The table lists 15 point defects in crystals that contain silicon with their density of states near the Fermi level, change in volume per atom and distance to the site's neighbours. All values were calculated with PBE in Quantum ESPRESSO 7.5.

```
crystal	crystal structure	defect	DOS within 0.4 eV of the Fermi level (states/eV per atom)	change in volume (%)	mean distance to neighbours (Å)
NbSi2C3	R3	N-doped, cell of 24 atoms	0.297	-0.859	1.9559
Ir2Si3	P-3m1	Ge-doped, cell of 30 atoms	0.250	0.761	2.5737
PtIrSi2	P2_1/m	25% Ga	0.251	1.927	2.5614
PdPtSiGe	P2_1/m	25% Cu	0.301	-0.771	2.7148
Si6Ge5C	P3m1	Sb-doped, cell of 36 atoms	0.110	1.551	2.5708
Si2GeC	P3m1	25% Ga	0.139	1.987	2.0950
Ti2V2Si7Ge	C2	7.14% Cu	0.419	0.456	2.6143
Si3C	C2/m	25% B	0.116	0.607	1.6793
TiSi	Pnma	12.5% Sc	0.459	2.448	2.6868
PdPtSi2	Cc	12.5% Ga	0.251	0.678	2.6576
MoSiN2	P3m1	25% Sn	0.163	6.952	2.0262
Pt4Si3Ge	Pm	16.7% Bi, −3% biaxial strain in the (001) plane	0.377	14.097	3.0182
Ti2Si3Ge	C2	16.7% As	0.331	1.507	2.7519
Si4GeC3	P-43m	25% P	0.145	-1.642	1.9973
Pt3IrSi2Ge2	Pm	25% As	0.305	0.825	2.7172
```

The density of states near the Fermi level ranges from 0.110 states/eV per atom for Sb-doped Si6Ge5C to 0.459 states/eV per atom for TiSi with 12.5% Sc. Compare the density of states near the Fermi level with the distance to the site's neighbours. In most cases the crystal whose density of states near the Fermi level is higher also has the larger distance to the site's neighbours. N-doped NbSi2C3 is an exception. Its density of states near the Fermi level is higher than that of Sb-doped Si6Ge5C (0.297 states/eV per atom against 0.110 states/eV per atom). Yet its distance to the site's neighbours is smaller: 1.9559 Å against 2.5708 Å. 3 crystals in the table contain titanium. Their mean density of states near the Fermi level is 0.403 states/eV per atom. The rest average 0.225 states/eV per atom. A near match in density of states near the Fermi level (0.297 states/eV per atom for N-doped NbSi2C3, 0.301 states/eV per atom for PdPtSiGe with 25% Cu) does not mean a near match in distance to the site's neighbours. Here it is 1.9559 Å against 2.7148 Å.